The table lists the mean nearest-neighbour distance and net spin moment per atom of 15 crystals of space group P6_3/mmc, which we calculate with PBE in the unnamed plane-wave code. We add the mean atomic mass from the formula. It is not a result of the calculations.

| crystal | mean atomic mass (u) | mean nearest-neighbour distance (Å) | net moment per atom (μB) |
|---|---|---|---|
| SrVS3 | 46.95 | 2.5515 | 0.148 |
| Ba3LaRu2O9 | 59.80 | 2.1698 | 0.200 |
| NiAgO2 | 49.64 | 2.0018 | 0.237 |
| TaCo2 | 99.61 | 2.5029 | 0.276 |
| Ba3NaRu2O9 | 52.07 | 2.1459 | 0.333 |
| KBa3Ru2O9 | 53.15 | 2.1427 | 0.333 |
| CsNiCl3 | 59.59 | 2.6726 | 0.400 |
| RbNiCl3 | 50.10 | 2.6427 | 0.400 |
| CsCoCl3 | 59.64 | 2.6918 | 0.600 |
| TaFe2 | 97.55 | 2.5208 | 0.710 |
| LiErTa | 118.38 | 2.7285 | 0.835 |
| TiFe2 | 53.19 | 2.4996 | 0.862 |
| ScFe2 | 52.22 | 2.5890 | 0.879 |
| Pr2Ni2I | 105.22 | 2.8392 | 1.032 |
| Nd | 144.24 | 3.6400 | 4.120 |

The net spin moment per atom tends to rise with the mean nearest-neighbour distance: where the mean nearest-neighbour distance is larger, the net spin moment per atom is mostly larger too. SrVS3 and Ba3NaRu2O9 go against this tendency. The mean nearest-neighbour distance of SrVS3 is larger (2.5515 Å against 2.1459 Å), yet its net spin moment per atom is smaller (0.148 μB against 0.333 μB). Nd has the largest net spin moment per atom in the table, 4.120 μB, and SrVS3 has the smallest net spin moment per atom, 0.148 μB.